In this example, Quantum ESPRESSO 7.5 and PBE+U were used to calculate the minimum direct gap and effective hole mass for 6 crystals of three elements, and the results are collected in the table below. Before these calculations, the crystal structures had been relaxed with PBEsol. The column with the mean atomic mass is worked out from the formula and is not an output of the calculations.

```
crystal   structure  mean atomic mass (u)  minimum direct gap (eV)  hole mass (mₑ)
Cu4BrN        P-43m                 58.02                      1.2             0.9
Li2CrO4        Cmcm                 18.55                      2.6             2.0
MgZn2Se3      I-4m2                 65.33                      1.8             0.3
Na2CrO4        Cmcm                 23.14                      2.9             3.4
MgZn2O3       I-4m2                 33.84                      1.9             0.7
Cu4NCl        P-43m                 50.61                      1.2             1.0
```

One trend stands out: when the mean atomic mass is higher, the minimum direct gap is in most cases smaller. Looking closely, MgZn2Se3 and Cu4NCl do not fit the pattern. The mean atomic mass is 65.33 u for MgZn2Se3 and 50.61 u for Cu4NCl, while the minimum direct gap is 1.8 eV for MgZn2Se3 and 1.2 eV for Cu4NCl, so the minimum direct gap of MgZn2Se3 is larger. If we average separately, the 3 crystals that contain oxygen reach a mean minimum direct gap of 2.5 eV, and the rest reach 1.4 eV.